Calculated values of ionisation energy and band gap for 6 sheets that contain magnesium are collected in the table. All calculations used r2SCAN+rVV10 and were run in VASP 6.6.1. Before these calculations, the geometries were relaxed with PBE+D3(BJ).

\begin{tabular}{lrrr}
\hline
crystal & form & ionisation energy (eV) & band gap (eV) \\
\hline
MgPbO2 & 2 layers & 4.54 & 2.6 \\
MgSn2O3 & single layer & 5.16 & 2.6 \\
Mg4H2O5 & single layer & 3.89 & 3.3 \\
MgCdCl4 & single layer & 8.29 & 4.9 \\
Mg2BrCl3 & single layer & 8.24 & 6.5 \\
MgCl2 & 2 layers & 8.58 & 6.8 \\
\hline
\end{tabular}

MgCl2 has the highest ionisation energy in the table, at 8.58 eV, and Mg4H2O5 the lowest, at 3.89 eV. Ordered by ionisation energy, the crystals fall roughly into the same order of band gap. Compared with Mg4H2O5, MgSn2O3 has a higher ionisation energy (5.16 eV against 3.89 eV) but a smaller band gap (2.6 eV against 3.3 eV), contrary to the trend. A mean ionisation energy of 8.37 eV is found for the 3 crystals that contain chlorine, compared with 4.53 eV for all others.